Crystals that contain oxygen: density, Debye temperature and shear modulus

Listed here are 13 crystals that contain oxygen together with their density, Debye temperature and shear modulus, each obtained from a MACE-MPA-0+D3(BJ) calculation in MACE.

| crystal | structure | density (g/cm³) | elastic Debye temperature (K) | shear modulus (GPa) |
|---|---|---|---|---|
| Hf3SiO8 | P-43m | 9.2 | 490 | 94.5 |
| Ce2SnO6 | P-3m1 | 7.2 | 437 | 67.0 |
| GdGa3O6 | R3 | 7.1 | 450 | 63.0 |
| KLaHfSnO6 | P4mm | 7.0 | 499 | 90.1 |
| BaTi2SnO6 | P4/mmm | 5.9 | 546 | 85.5 |
| LaYAl2O6 | Imm2 | 5.9 | 659 | 113.2 |
| Mg2ZnCd5O8 | Pm | 5.7 | 277 | 23.1 |
| SiGe2PbN4O2 | P1 | 5.4 | 350 | 35.7 |
| Mg4TiSnO8 | P2/m | 4.3 | 685 | 90.2 |
| CsRbAs2O4 | Pmc2_1 | 4.2 | 167 | 8.2 |
| Mg3CdO4 | P-43m | 4.0 | 432 | 36.9 |
| Mg3ZnSiGeO8 | P3m1 | 4.0 | 498 | 43.7 |
| Al2SiGeO7 | Cm | 3.8 | 688 | 78.5 |

There is a broad tendency for the shear modulus to follow the Debye temperature, so that a higher Debye temperature mostly comes with a higher shear modulus. Not every pair follows it, however. For Al2SiGeO7 the Debye temperature is 688 K and for Hf3SiO8 it is 490 K, so Al2SiGeO7 has the higher Debye temperature, but its shear modulus of 78.5 GPa is lower than the 94.5 GPa found for Hf3SiO8. The crystals KLaHfSnO6 and Mg3ZnSiGeO8 have nearly the same Debye temperature, 499 K and 498 K, but their shear modulus differs clearly, at 90.1 GPa and 43.7 GPa. The Debye temperature ranges from 167 K for CsRbAs2O4 to 688 K for Al2SiGeO7.